## On the minimum direct gap, density, volume per atom and formation energy of crystals of space group P-42_1m

The following table gives the calculated minimum direct gap, density, volume per atom and formation energy of 9 crystals of space group P-42_1m. The calculations were carried out with PBEsol in VASP 6.6.1.

```
crystal     minimum direct gap (eV)  density (g/cm³)  volume per atom (Å³)  formation energy (eV/atom)
ZrHfO4                         3.75            7.369                  12.5                     −3.5623
YNbO4                          2.70            5.244                  13.0                     −3.1919
TaAlO4                         3.59            7.098                  10.6                     −2.9082
MgTaNbO6                       2.46            6.395                  11.4                     −2.8899
NbAlO4                         2.88            4.824                  10.5                     −2.8102
VAlO4                          1.09            4.100                   9.6                     −2.5537
VInO4                          1.08            5.630                  11.3                     −1.9229
HfAg4Se2S2                     1.20            6.577                  23.3                     −0.4728
BeTe3                          0.62            5.596                  29.1                      0.2140
```

The formation energy tends to be lower where the minimum direct gap is larger. The tendency does not hold for TaAlO4 and YNbO4. Here TaAlO4 has the larger minimum direct gap (3.59 eV, against 2.70 eV for YNbO4), but its formation energy, −2.9082 eV/atom, is higher than the −3.1919 eV/atom found for YNbO4. In the series VAlO4 −2.5537 eV/atom, NbAlO4 −2.8102 eV/atom, TaAlO4 −2.9082 eV/atom, in which a single element is replaced by the next one down its group, the formation energy falls at each step. Of the crystals listed, 3 contain niobium. Their mean formation energy is −2.9640 eV/atom, against −1.8677 eV/atom for the others. The values of the formation energy extend from −3.5623 eV/atom, obtained for ZrHfO4, up to 0.2140 eV/atom, obtained for BeTe3.